This table covers 21 crystals of space group Imm2 that contain germanium. Its columns give the band gaps, computed with HSE06 using VASP. Before these calculations, the crystal structures had been relaxed. The method for that was PBEsol. The mean atomic mass needs no calculation of this kind. You can read it off the formula.

```
crystal,mean atomic mass (u),band gap (eV)
ZrSiGeSnO8,37,3.8
SiGe3,61,0.7
Sc2GeTe3Se,89,0.7
Sr6GeSnO2,75,0.4
SiGe2,58,1.1
SiGeSn2O8,39,3.5
MgZn2CdGe2O8,39,3.1
SiGe4Sn,73,0.6
SiGe5,65,1.0
Si2GeSnO8,31,4.5
Zr2SiGeO8,34,4.1
Sc2GeTe2Se2,82,0.5
Hf2SiGeO8,49,4.2
Si4GeSn,51,0.9
Mg6SiGeSn,41,0.5
HfSiGeSnO8,44,3.8
Ge3Pb5O8,86,1.4
Si5Ge,36,1.1
Si9Ge,33,1.1
Mg2Zn2SiGeO8,29,4.4
SiGe9,68,0.9
```

- Now compare the band gap with the mean atomic mass. Crystals whose band gap is larger mostly have a lower mean atomic mass. This is a tendency, not a strict rule.
- Ge3Pb5O8 and Mg6SiGeSn break the pattern. The band gap of Ge3Pb5O8 is larger: 1.4 eV against 0.5 eV. But its mean atomic mass is higher: 86 u against 41 u.
- Look at the 10 crystals that contain oxygen. On average their band gap is 3.3 eV. For the rest it is 0.8 eV.
- Si2GeSnO8 has the largest band gap here, 4.5 eV. Sr6GeSnO2 has the smallest, 0.4 eV.